Mean nearest-neighbour distance and basal-plane product of resistivity and mean free path of crystals of three elements from calculation

Collected here are the mean nearest-neighbour distance and basal-plane product of resistivity and mean free path of 13 crystals of three elements. None of the values is taken from experiment, since each was obtained in a PBEsol calculation with VASP.

| crystal | mean nearest-neighbour distance (Å) | basal-plane product of resistivity and mean free path (×10⁻¹⁶ Ω m²) |
|---|---|---|
| Mn2NiPd (I4/mmm) | 2.59 | 13.4 |
| AgRh2Ru (P3m1) | 2.63 | 5.4 |
| FeNiPt2 (P-6m2) | 2.63 | 5.4 |
| Ta3WC2 (P3m1) | 2.16 | 15.1 |
| ScHfAl (P4/nmm) | 2.92 | 17.4 |
| FeNiIr2 (P-6m2) | 2.54 | 6.0 |
| NbWSi4 (P4/mmm) | 2.63 | 16.9 |
| AlRu2Mo3 (P4/mmm) | 2.69 | 5.8 |
| AlCoCu2 (R3m) | 2.47 | 8.6 |
| NbVMo2 (P4/mmm) | 2.70 | 6.2 |
| InCuPd2 (P4/mmm) | 2.73 | 21.7 |
| TiTaC (R3m) | 2.12 | 11.7 |
| AlNi2Cu (P4/mmm) | 2.48 | 22.8 |

The comparison of AlCoCu2 with AlNi2Cu shows that a similar mean nearest-neighbour distance (2.47 Å and 2.48 Å) can go along with a distinctly different basal-plane product of resistivity and mean free path (8.6 ×10⁻¹⁶ Ω m² and 22.8 ×10⁻¹⁶ Ω m²). No evident connection between the mean nearest-neighbour distance and the basal-plane product of resistivity and mean free path can be read from the table. For the 3 crystals that contain copper, the mean basal-plane product of resistivity and mean free path is 17.7 ×10⁻¹⁶ Ω m², and for all other crystals in the table it is 10.3 ×10⁻¹⁶ Ω m².